The table below lists the density of states near the Fermi level and distance to the site's neighbours of 9 point defects in crystals that contain barium, all of which were calculated with PBEsol in VASP 6.6.1.

| crystal | crystal structure | defect | DOS within 0.4 eV of the Fermi level (states/eV per atom) | mean distance to neighbours (Å) |
|---|---|---|---|---|
| BaMg2 | P6_3/mmc | La-doped, cell of 36 atoms | 0.87 | 3.7740 |
| KBaNa4 | P-6m2 | 4.17% Hf | 0.80 | 3.5417 |
| Ba3Al2Si2 | Immm | 10% Ge | 0.53 | 2.5640 |
| BaPd2P2 | Fmmm | As-doped, cell of 30 atoms | 0.39 | 2.5169 |
| BaBiO3 | C2/m | 16.7% C | 0.38 | 2.2071 |
| BaIr2B2 | I4/mmm | Cl-doped, cell of 25 atoms | 0.32 | 2.7107 |
| Ba2NbFeO6 | P4/mmm | 8.33% N | 0.22 | 1.9581 |
| Ba2TaSnO6 | P4/mmm | 16.7% H | 0.21 | 2.1285 |
| BaMg4Si3 | P4/mmm | 16.7% Ge | 0.19 | 2.4783 |

The density of states near the Fermi level spans a range from 0.19 states/eV per atom for BaMg4Si3 with 16.7% Ge up to 0.87 states/eV per atom for La-doped BaMg2. As a rule, though not without exceptions, the crystals with a larger distance to the site's neighbours are also those with a higher density of states near the Fermi level.

An exception to the trend appears when Cl-doped BaIr2B2 is compared with As-doped BaPd2P2. The distance to the site's neighbours of Cl-doped BaIr2B2, 2.7107 Å, is larger than that of As-doped BaPd2P2, 2.5169 Å, and still its density of states near the Fermi level is lower, 0.32 states/eV per atom against 0.39 states/eV per atom. Averaged over the 3 crystals that contain oxygen, the density of states near the Fermi level comes to 0.27 states/eV per atom, compared with 0.52 states/eV per atom for the others.